Here we collect 11 crystals of three elements and list their transverse speed of sound, elastic constant C13 and Young's modulus. All values were calculated with SevenNet-l3i5, using SevenNet.

| crystal | structure | transverse speed of sound (km/s) | C13 (GPa) | Young's modulus (GPa) |
|---|---|---|---|---|
| Sr2SiO4 | I4/mmm | 3.7 | 95.3 | 181 |
| HfTaC2 | P4/mmm | 3.6 | 126.3 | 426 |
| GeCO4 | I-4 | 3.2 | 47.2 | 91 |
| Co4SiGe3 | R3 | 2.6 | 106.3 | 150 |
| ScAlAs2 | P4/mmm | 2.5 | 59.9 | 79 |
| FeCoSn2 | P6/mmm | 2.2 | 66.7 | 105 |
| ThPt2Si2 | Fmmm | 1.9 | 150.5 | 119 |
| NaAuO | P4/mmm | 1.8 | 27.1 | 68 |
| Na2PbO2 | I4/mmm | 1.8 | 11.2 | 46 |
| K5Br4Cl | I4/mmm | 1.7 | 6.1 | 18 |
| LiBiO3 | R-3 | 1.6 | 22.6 | 46 |

The highest transverse speed of sound in the table belongs to Sr2SiO4, at 3.7 km/s, and the lowest to LiBiO3, at 1.6 km/s. A higher transverse speed of sound usually goes with a higher Young's modulus in this table. This is a tendency, and it has exceptions. The tendency does not hold everywhere. Take GeCO4 and ThPt2Si2: GeCO4 has the higher transverse speed of sound, 3.2 km/s against 1.9 km/s, but its Young's modulus of 91 GPa is lower than the 119 GPa of ThPt2Si2.